# Comparing change in volume per atom and distance to the site's neighbours across point defects in crystals that contain germanium

This table gives calculated change in volume per atom and distance to the site's neighbours for 16 point defects in crystals that contain germanium. All values come from HSE06 calculations that we run in the unnamed plane-wave code.

```
crystal     crystal structure                      defect  change in volume (%)  mean distance to neighbours (Å)
Sr2GeO4                  Ama2   Y-doped, cell of 28 atoms                 1.343                            2.210
BeCdGe2P4                 I-4  Cu-doped, cell of 40 atoms                -1.911                            2.284
GeS2                     Fdd2  Se-doped, cell of 36 atoms                 0.455                            2.353
BeCu2GeSe4              I-42m  Sb-doped, cell of 32 atoms                 1.379                            2.524
Si2Ge9C                  P3m1  Sn-doped, cell of 36 atoms                 1.813                            2.567
Ti5Ge3O              P6_3/mcm   V-doped, cell of 36 atoms                -0.715                            2.571
Ti6SiGe2                P-62m  As-doped, cell of 54 atoms                 0.067                            2.576
SrNi2Ge              P6_3/mmc  Ag-doped, cell of 32 atoms                 1.769                            2.606
Na2Ge3P3                 C2/m  Te-doped, cell of 48 atoms                 1.244                            2.702
Pt2Ge                   P-62m                    16.7% Pd                -0.664                            2.717
Hf2Ge                  I4/mcm  Ga-doped, cell of 24 atoms                 0.348                            2.797
Sc4Ge3                  I-43d  Si-doped, cell of 28 atoms                -0.237                            2.850
Mo3Ge                   Pm-3n                     16.7% W                 0.425                            2.856
TaGe2                  P6_222  Bi-doped, cell of 27 atoms                 2.681                            2.895
GeTe                      R3m  Nb-doped, cell of 54 atoms                -0.625                            2.944
Zr5Ge3               P6_3/mcm                       5% Ta                -0.883                            3.216
```

Of all the crystals here, Bi-doped TaGe2 shows the largest change in volume per atom, at 2.681 %, while Cu-doped BeCdGe2P4 shows the smallest change in volume per atom, at -1.911 %. Sorting the crystals by distance to the site's neighbours does not bring the change in volume per atom into any clear order. With a distance to the site's neighbours of 2.571 Å for V-doped Ti5Ge3O and 2.606 Å for Ag-doped SrNi2Ge, the two crystals are almost equal in this respect, yet the change in volume per atom is -0.715 % for V-doped Ti5Ge3O and 1.769 % for Ag-doped SrNi2Ge.